For 16 crystals that contain aluminium, the elastic constant C12, Young's modulus, elastic constant C33 and mean nearest-neighbour distance were calculated with PET-OMAD-S, using UPET 0.3.1, and are given in the following table.

<table>
<tr><th>crystal</th><th>structure</th><th>C12 (GPa)</th><th>Young's modulus (GPa)</th><th>C33 (GPa)</th><th>mean nearest-neighbour distance (Å)</th></tr>
<tr><td>Al2InSb3</td><td>I-4m2</td><td>19</td><td>63.7</td><td>68</td><td>2.69</td></tr>
<tr><td>AlGa2As3</td><td>I-4m2</td><td>24</td><td>92.7</td><td>97</td><td>2.45</td></tr>
<tr><td>AlGa2In2As5</td><td>R3m</td><td>39</td><td>77.0</td><td>117</td><td>2.50</td></tr>
<tr><td>Al2HgTe4</td><td>P-42m</td><td>34</td><td>38.1</td><td>40</td><td>2.67</td></tr>
<tr><td>Al2InSbAs2</td><td>I-4m2</td><td>23</td><td>74.1</td><td>82</td><td>2.54</td></tr>
<tr><td>Y6AlInN8</td><td>P-42m</td><td>105</td><td>90.7</td><td>132</td><td>2.15</td></tr>
<tr><td>AlInO3</td><td>P6_3/mmc</td><td>152</td><td>234.9</td><td>313</td><td>1.94</td></tr>
<tr><td>AlGa3PN3</td><td>P3m1</td><td>108</td><td>179.4</td><td>291</td><td>1.98</td></tr>
<tr><td>AlIn4P5</td><td>I-4m2</td><td>33</td><td>84.2</td><td>95</td><td>2.50</td></tr>
<tr><td>ZnAl4Pt</td><td>I422</td><td>83</td><td>87.3</td><td>185</td><td>2.60</td></tr>
<tr><td>Al2GaIn3As6</td><td>P3m1</td><td>40</td><td>74.4</td><td>113</td><td>2.52</td></tr>
<tr><td>TiNb2Al</td><td>P4/mmm</td><td>133</td><td>65.2</td><td>181</td><td>2.80</td></tr>
<tr><td>TiAl7Rh3W</td><td>P312</td><td>122</td><td>158.6</td><td>268</td><td>2.66</td></tr>
<tr><td>AlGaAg2S4</td><td>I-4</td><td>65</td><td>53.0</td><td>82</td><td>2.33</td></tr>
<tr><td>Al2B2Sb3As</td><td>R3m</td><td>45</td><td>75.7</td><td>163</td><td>2.37</td></tr>
<tr><td>AlGa2P3</td><td>P3m1</td><td>50</td><td>111.6</td><td>157</td><td>2.36</td></tr>
</table>

The elastic constant C33 and the elastic constant C12 tend to rise together across the table. A counterexample is provided by AlGa2In2As5 and AlGaAg2S4. The elastic constant C33 is 117 GPa for AlGa2In2As5 and 82 GPa for AlGaAg2S4, so that of AlGa2In2As5 is higher. The elastic constant C12 is 39 GPa for AlGa2In2As5 and 65 GPa for AlGaAg2S4, so that of AlGa2In2As5 is lower.

The tendency is also violated by Al2InSbAs2 relative to Al2HgTe4. With 82 GPa, the elastic constant C33 of Al2InSbAs2 is higher than the 40 GPa of Al2HgTe4, whereas the elastic constant C12 of Al2InSbAs2 is lower, at 23 GPa against 34 GPa. Of all crystals listed, AlInO3 has the highest elastic constant C33 (313 GPa) and Al2HgTe4 the lowest (40 GPa).